# Computed Debye temperature, mean nearest-neighbour distance and shear modulus across crystals of 5 elements

We ran MACE-MPA-0 calculations in MACE 0.3.16 for 9 crystals of 5 elements. The table gives the resulting Debye temperature, mean nearest-neighbour distance and shear modulus for each of them.

```
crystal                 elastic Debye temperature (K)  mean nearest-neighbour distance (Å)  shear modulus (GPa)
Zn6Cd6Te2SeS9 (P31m)                           231.47                                2.448                   19
TiSi2Ge4SnO16 (Pmm2)                           757.49                                1.855                  131
Ba4ZrHf2TiO12 (P4/mmm)                         494.47                                2.234                   94
LiTaNbAgO6 (R3)                                394.85                                1.991                   50
Sc2AlGaCd2O8 (Pm)                              406.28                                2.009                   40
CdCu2GeSe2S2 (C2)                              248.03                                2.365                   22
Al2Ga4SbPN4 (Cm)                               330.42                                2.001                   29
Al2Ga2GeSb2Te (C2)                             246.19                                2.558                   24
Bi2Sb2Te4SeS (Cm)                              128.66                                2.982                   10
```

TiSi2Ge4SnO16 stands out with the highest shear modulus in the table (131 GPa), and Bi2Sb2Te4SeS has the lowest shear modulus (10 GPa). Crystals with a higher shear modulus mostly have a higher Debye temperature as well, though the trend is not strict.

Compare LiTaNbAgO6 with Sc2AlGaCd2O8: the shear modulus is higher for LiTaNbAgO6 (50 GPa against 40 GPa), while the Debye temperature is lower (394.85 K against 406.28 K). Averaged over the 4 crystals that contain oxygen, the shear modulus is 79 GPa. For the others it is 21 GPa. Whether all of these crystals can be made is not something calculations of this kind can answer. Some exist only on paper.